This table gives net spin moment per atom and density of states near the Fermi level for 10 crystals of space group P4/mmm that contain molybdenum, all values calculated with PBE in GPAW 26.7.0.

| crystal | net moment per atom (μB) | DOS within 0.2 eV of the Fermi level (states/eV per atom) |
|---|---|---|
| AlCo6Mo | 0.16 | 1.260 |
| Ti2Co5NiMo2 | 0.63 | 0.964 |
| TaCo6Mo | 0.13 | 0.922 |
| NbCo6Mo | 0.14 | 0.921 |
| MnNi2Mo | 0.99 | 0.852 |
| TiFe2Mo | 0.48 | 0.839 |
| VMoN2 | 0.12 | 0.833 |
| Co6WMo | 0.19 | 0.723 |
| Ta4Co2WMo | 0.25 | 0.615 |
| HfMoSe4 | 0.35 | 0.443 |

The density of states near the Fermi level of these crystals shows no clear dependence on their net spin moment per atom. The highest density of states near the Fermi level, 1.260 states/eV per atom, belongs to AlCo6Mo, the lowest, 0.443 states/eV per atom, to HfMoSe4.